# Table of minimum direct gap, effective electron mass and volume per atom for crystals of three elements

Below are 15 crystals of three elements. Their minimum direct gap, effective electron mass and volume per atom come from calculations with rSCAN in VASP. Unlike the other columns, the mean atomic mass is not calculated. It is taken from the formula.

```
crystal                minimum direct gap (eV)  electron mass (mₑ)  volume per atom (Å³)  mean atomic mass (u)
SrGa2Se4 (Cccm)                          2.293                0.37                27.200                  77.6
Al3SbAs2 (P3m1)                          1.136                0.33                24.993                  58.8
MgZnSe2 (P3m1)                           2.214                0.16                24.434                  61.9
HgPbS2 (R-3m)                            1.119                0.19                23.696                 118.0
Na2PdC2 (P-3m1)                          1.065                0.23                17.812                  35.3
HfNiSi (half-Heusler)                    1.390                0.64                15.751                  88.4
SiGeO4 (P2_1)                            5.207                0.53                15.332                  27.5
Sc2SO2 (I4/mmm)                          2.756                5.14                14.015                  30.8
AgHF2 (R-3m)                             1.907                0.56                13.795                  36.7
Hf3Si5C8 (P-4)                           0.802                0.50                12.219                  48.2
LiGaF4 (P-43m)                           6.448                0.72                12.198                  25.4
Al4CdO7 (C2/c)                           3.777                0.42                12.136                  27.7
ScNbO4 (P2/c)                            3.786                1.68                11.801                  33.6
CdGeO3 (R-3c)                            1.751                0.21                10.378                  46.6
Si3GeO8 (C2/m)                           4.847                0.47                 8.129                  23.7
```

- The minimum direct gap and the mean atomic mass tend to move in opposite directions. A crystal with a larger minimum direct gap usually has a lower mean atomic mass.
- An exception is SrGa2Se4. Its minimum direct gap is larger than that of Na2PdC2, at 2.293 eV against 1.065 eV. Its mean atomic mass is higher, though, at 77.6 u against 35.3 u.
- The 6 crystals that contain oxygen have a mean minimum direct gap of 3.687 eV. For the rest, the mean is 2.042 eV.